**Table of volume per atom and maximum atomic spin moment for crystals that contain nickel**

Below are 8 crystals that contain nickel. Their volume per atom and maximum atomic spin moment come from calculations with PBEsol in Quantum ESPRESSO.

| crystal | volume per atom (Å³) | max. spin moment of an atom (μB) |
|---|---|---|
| V2MnNiO7 (C2) | 11.7 | 3.615 |
| Mn3Zn4Ni (Cmmm) | 12.5 | 2.945 |
| FeNi2Rh (F-43m) | 11.7 | 2.917 |
| Fe4Ni3 (I4mm) | 10.8 | 2.592 |
| CoNiO2 (P4/mmm) | 8.8 | 2.241 |
| Ca4CoNiO6 (C2/m) | 11.9 | 1.148 |
| Ca2NiCuO6 (P4/mmm) | 10.4 | 0.281 |
| Ba2Zr2Ni3O8 (I4/mmm) | 13.6 | 0.172 |

The volume per atom does not tell us much about the maximum atomic spin moment in this table. There is no clear pattern. Of all the crystals, Ba2Zr2Ni3O8 has the largest volume per atom (13.6 Å³). CoNiO2 has the smallest volume per atom (8.8 Å³).